# Calculated density of states near the Fermi level and mean nearest-neighbour distance of crystals of space group R-3m

For 10 crystals of space group R-3m we have calculated the density of states near the Fermi level and mean nearest-neighbour distance with PBEsol, using VASP 6.6.1, and the results are collected in the following table. Unlike the other columns, the mean atomic mass is not calculated but follows from the formula alone.

```
crystal   DOS within 0.2 eV of the Fermi level (states/eV per atom)  mean atomic mass (u)  mean nearest-neighbour distance (Å)
ZrZnH6                                                        0.086                    20                                 1.87
Nb3V2N5                                                       0.603                    45                                 2.11
Zr2NO                                                         0.391                    53                                 2.25
Hf3MoC4                                                       0.221                    85                                 2.25
NiCu4Ag                                                       0.466                    70                                 2.35
TlAuO2                                                        0.323                   108                                 2.37
Ir6GeAs                                                       0.811                   163                                 2.51
Cd4SnSe5                                                      0.127                    96                                 2.83
Y2TeSe                                                        0.433                    96                                 2.88
La4Se3                                                        0.954                   113                                 2.98
```

A larger mean nearest-neighbour distance mostly goes together with a higher mean atomic mass in this table, although some crystals depart from this. One departure from the rule is found in Y2TeSe, whose mean nearest-neighbour distance of 2.88 Å is larger than the 2.51 Å of Ir6GeAs, while its mean atomic mass of 96 u is lower than the 163 u of Ir6GeAs. The mean nearest-neighbour distance spans a range from 1.87 Å for ZrZnH6 up to 2.98 Å for La4Se3.